The table below lists the maximum zone-centre phonon frequency without LO shift and density of 6 crystals that contain arsenic, as calculated with PET-OMat-S+D3(BJ) in UPET.

\begin{tabular}{lrr}
\hline
crystal & max. phonon at Γ, no LO shift (cm⁻¹) & density (g/cm³) \\
\hline
Al4Sb3As (R3m) & 363.3 & 4.1 \\
GaBAsN (P-6m2) & 900.0 & 4.0 \\
As2Se3S11 (P-1) & 414.4 & 3.4 \\
AlGa4As5 (Cm) & 363.8 & 4.9 \\
SrPbAsBr (Pmm2) & 177.0 & 4.4 \\
NbAs (I4\_1md) & 288.3 & 8.1 \\
\hline
\end{tabular}

The highest density in the table was that of NbAs (8.1 g/cm³), and the lowest was that of As2Se3S11 (3.4 g/cm³). A lower density was usually found in the crystals whose maximum zone-centre phonon frequency without LO shift was higher. Compared with As2Se3S11, GaBAsN had a higher maximum zone-centre phonon frequency without LO shift, 900.0 cm⁻¹ against 414.4 cm⁻¹, and yet a higher density, 4.0 g/cm³ against 3.4 g/cm³, contrary to the tendency.